## Values of surface energy, minimum direct gap, ionisation energy and electron affinity for films that contain indium

The table below holds the surface energy, minimum direct gap, ionisation energy and electron affinity of 10 films that contain indium. All values were calculated with PBEsol in GPAW 26.7.0 with local orbitals.

| crystal | crystal structure | film | surface energy (J/m²) | minimum direct gap (eV) | ionisation energy (eV) | electron affinity (eV) |
|---|---|---|---|---|---|---|
| NaInTeSe(100) | C2/m | 4.0 Å | 0.208 | 2.3 | 5.770 | 3.7 |
| AlInBiP(11-20) | R3m | 4.3 Å | 0.453 | 1.7 | 4.909 | 3.4 |
| AlInP2(010) | Pmc2_1 | 20.8 Å | 0.714 | 1.6 | 5.266 | 3.9 |
| NaInTe2(101) | I4/mcm | 10.8 Å | 0.462 | 1.1 | 4.989 | 4.1 |
| InCu3O2(0001) | R-3m | 6.5 Å | 0.233 | 1.0 | 4.773 | 3.7 |
| InAuTe2(11-20) | P3m1 | 9.1 Å | 0.136 | 0.9 | 4.961 | 4.1 |
| CuInS2(110) | I-42d | 7.8 Å | 0.601 | 0.7 | 5.000 | 4.3 |
| InN(11-20) | wurtzite | 7.1 Å | 1.501 | 0.7 | 5.463 | 4.9 |
| InAs(110) | zinc blende | 12.9 Å | 0.586 | 0.6 | 4.792 | 4.2 |
| In3Sb2As(010) | Imm2 | 13.5 Å | 0.470 | 0.4 | 4.474 | 4.1 |

- Where the minimum direct gap is larger, the electron affinity is mostly smaller.
- The tendency does not hold for CuInS2(110) and In3Sb2As(010): the minimum direct gap of CuInS2(110) is larger (0.7 eV against 0.4 eV), but its electron affinity, 4.3 eV, is larger than that of In3Sb2As(010), 4.1 eV.
- In the table, the largest electron affinity belongs to InN(11-20) (4.9 eV) and the smallest electron affinity to AlInBiP(11-20) (3.4 eV).